The following table summarises defect formation energy and maximum gap near the Fermi level for 20 point defects in crystals that contain zinc. The values were computed in VASP 6.6.1 at the PBE level.

```
crystal,crystal structure,defect,defect formation energy (eV),max. gap near the Fermi level (eV)
Zn2Cd4Se3S3,P3m1,"Zn interstitial, cell of 37 atoms",1.8,0.32
ZnCdHgS3,P3m1,"Hg-on-Zn antisite, +2% biaxial strain in the (0001) plane, cell of 24 atoms",1.1,0.34
Cu2ZnSnS4,I-4,"Sn interstitial, cell of 33 atoms",2.2,0.41
MgZn2Te3,Pmm2,"Zn interstitial, cell of 25 atoms",1.6,0.45
Mg2ZnCd4HgTe8,Imm2,"Zn-on-Mg antisite (site 1 of 2), cell of 32 atoms",0.9,0.57
Zn3CS,R32,"C interstitial, cell of 31 atoms",1.6,0.64
ZnCdTeSe,R3m,"Te-on-Se antisite, cell of 28 atoms",0.5,0.70
ZnTe,zinc blende,"Zn-on-Te antisite, cell of 32 atoms",4.5,0.75
MgZn2CdTe4,P-4m2,"Cd-on-Te antisite (next to 2 Cd and 2 Zn), cell of 32 atoms",2.9,0.78
Mg3Zn2CdO6,P3m1,"Zn-on-Mg antisite (site 2 of 3), cell of 36 atoms",2.5,0.95
Zn3Se2S,P6_3mc,"Zn vacancy (next to 4 Se), cell of 35 atoms",3.2,1.14
Zn5Se2S3,Cm,"S-on-Se antisite (site 2 of 2), cell of 30 atoms",-0.2,1.41
ZnCdSeS,Pmm2,"S vacancy, cell of 31 atoms",2.6,1.41
Zn2Cd4SeS5,Cm,"S vacancy (site 3 of 5), cell of 23 atoms",2.4,1.44
MgZn2O3,Cmc2_1,"O vacancy (next to 4 Zn), cell of 23 atoms",3.8,1.61
CsLaZnTe3,Cmcm,"Cs vacancy, cell of 35 atoms",3.0,1.64
ZnGa4HgS8,C2,"S vacancy (site 1 of 4), cell of 27 atoms",2.5,1.78
V2ZnO6,C2,"O vacancy (site 3 of 3), cell of 35 atoms",3.8,1.86
Mg3ZnO4,R-3m,"O vacancy (next to 3 Mg and 3 Zn), cell of 31 atoms",5.1,1.97
HfZn2O4,spinel,"Zn vacancy, cell of 27 atoms",5.3,2.69
```

At the ends of the range of the maximum gap near the Fermi level stand the Zn vacancy in HfZn2O4 (2.69 eV) and the Zn interstitial in Zn2Cd4Se3S3 (0.32 eV). Crystals with a larger maximum gap near the Fermi level tend to have a higher defect formation energy as well, though not without exceptions.

One departure from this is found for the S vacancy in ZnGa4HgS8 compared with the Zn-on-Te antisite in ZnTe. The maximum gap near the Fermi level is larger for the S vacancy in ZnGa4HgS8 (1.78 eV against 0.75 eV), but the defect formation energy is lower (2.5 eV against 4.5 eV). If the table is divided, the 5 crystals that contain oxygen give a mean maximum gap near the Fermi level of 1.82 eV, and the others give 0.92 eV. The defects are neutral, and their energies are given for atoms exchanged with the pure elements.